**Table of effective hole mass and band gap for crystals of space group P2_1/c**

Listed below are 6 crystals of space group P2_1/c with their effective hole mass and band gap, all calculated in SIESTA 5.4.2 with LDA.

```
crystal  hole mass (mₑ)  band gap (eV)
IrAs2             0.503          0.817
SnSiO4            1.468          1.932
ZrTiO4            2.598          2.135
ZrHfO4            2.048          3.612
SiSe2O6           2.946          4.106
SiS2O6            2.371          5.101
```

A larger effective hole mass mostly goes with a larger band gap. ZrTiO4 has a larger effective hole mass than ZrHfO4 (2.598 mₑ against 2.048 mₑ). Its band gap, at 2.135 eV, is nevertheless smaller than the 3.612 eV of ZrHfO4. A mean band gap of 3.713 eV holds for the 3 crystals that contain silicon, and one of 2.188 eV for the others. At 5.101 eV, the band gap of SiS2O6 is the largest in the table. That of IrAs2, at 0.817 eV, is the smallest.

With LDA, calculated band gaps tend to fall short of measured ones.